Calculations with SevenNet-l3i5 in SevenNet 0.13.0 gave the formation energy, density and maximum zone-centre phonon frequency without LO shift of the 10 crystals of space group I4mm listed here.

```
crystal	formation energy (eV/atom)	density (g/cm³)	max. phonon at Γ, no LO shift (cm⁻¹)
Ca3NbAlO7	-2.86	3.84	740
K2OsI5Br	-0.74	4.62	181
Sr3NbAlO7	-2.86	5.00	706
Ba3NbAlO7	-2.79	5.82	698
CaHfCuO4	-2.42	6.98	674
BaNb2Al2Pb3O12	-2.27	7.68	856
MnCoNi	-0.01	8.67	294
HfSnPb2O6	-1.98	9.33	758
HfNb2Mo2N5	-0.83	9.50	611
ZrHfNbN3	-1.51	9.57	533
```

Formation energy and maximum zone-centre phonon frequency without LO shift tended to move in opposite directions: where the formation energy was higher, the maximum zone-centre phonon frequency without LO shift was mostly lower. One exception was BaNb2Al2Pb3O12: its formation energy was higher than that of Sr3NbAlO7 (−2.27 eV/atom against −2.86 eV/atom), yet its maximum zone-centre phonon frequency without LO shift was higher (856 cm⁻¹ against 706 cm⁻¹). Of the entries, 6 contain oxygen. Their mean maximum zone-centre phonon frequency without LO shift was 739 cm⁻¹, compared with 405 cm⁻¹ for the others. Of all entries, the maximum zone-centre phonon frequency without LO shift of BaNb2Al2Pb3O12 was highest (856 cm⁻¹), and that of K2OsI5Br was lowest (181 cm⁻¹). For Ca3NbAlO7 740 cm⁻¹, Sr3NbAlO7 706 cm⁻¹, Ba3NbAlO7 698 cm⁻¹, in which one element moved down its group, the maximum zone-centre phonon frequency without LO shift went down at every step.